# Crystals of space group P4/mmm that contain arsenic and their calculated density and volume per atom

Calculated density and volume per atom for 9 crystals of space group P4/mmm that contain arsenic are given in the table. The calculations used TPSS as implemented in VASP. The mean atomic mass follows from the formula alone and was not calculated.

```
crystal,mean atomic mass (u),density (g/cm³),volume per atom (Å³)
Li5TiAs2N,27.4,3.3,13.86
Li5HfAs2N,41.9,4.6,15.06
BaTaAsO2,85.0,7.8,18.14
Li5ZrAs2N,32.2,3.5,15.39
In2SbAs,106.6,6.8,25.97
Al2SbAs,62.7,4.9,21.13
Sc5GaAs6,62.0,5.0,20.57
RbZn4As3,71.5,5.4,22.02
Li5MoAs2N,32.7,4.0,13.67
```

At the upper end of the volume per atom values is In2SbAs with 25.97 Å³. At the lower end is Li5MoAs2N with 13.67 Å³. There is a general tendency for the mean atomic mass to be higher in crystals whose volume per atom is larger, with some departures. This does not hold for Al2SbAs and BaTaAsO2. Although the volume per atom of Al2SbAs is larger (21.13 Å³ compared with 18.14 Å³), its mean atomic mass is lower (62.7 u compared with 85.0 u). For the 4 crystals that contain nitrogen, the volume per atom averages 14.50 Å³. The remaining crystals average 21.57 Å³. For Li5TiAs2N 13.86 Å³, Li5ZrAs2N 15.39 Å³, Li5HfAs2N 15.06 Å³, with one element exchanged down the periodic table, the volume per atom is not monotonic.